Listed below are 10 crystals of three elements with their elastic constant C11, elastic constant C12 and volume per atom. All values were calculated with MACE-MPA-0 in MACE 0.3.16.

| crystal | structure | C11 (GPa) | C12 (GPa) | volume per atom (Å³) |
|---|---|---|---|---|
| TaNbW3 | I4mm | 506 | 200.88 | 16.84 |
| LiZn2Ru | Heusler | 107 | 82.43 | 13.81 |
| Fe3PdPt | P4mm | 289 | 86.31 | 13.61 |
| InAuO | P4/mmm | 130 | 114.63 | 17.87 |
| Ru4Si3Pb | R3 | 292 | 127.42 | 15.00 |
| VMn2Tl | Heusler | 143 | 89.54 | 15.26 |
| SrMnIn2 | I4/mmm | 70 | 17.56 | 26.75 |
| La2Al8Fe | P4/mmm | 148 | 35.40 | 19.74 |
| Cs2HfI6 | Fm-3m | 9 | 5.06 | 48.28 |
| Zn2CdO3 | P3m1 | 148 | 86.59 | 13.83 |

The elastic constant C11 and the elastic constant C12 broadly rise together: the crystals with a higher elastic constant C11 mostly have a higher elastic constant C12. This does not hold for Fe3PdPt and InAuO. The elastic constant C11 of Fe3PdPt is higher (289 GPa against 130 GPa), but its elastic constant C12 is lower, at 86.31 GPa against 114.63 GPa. The elastic constant C12 ranges from 5.06 GPa for Cs2HfI6 to 200.88 GPa for TaNbW3.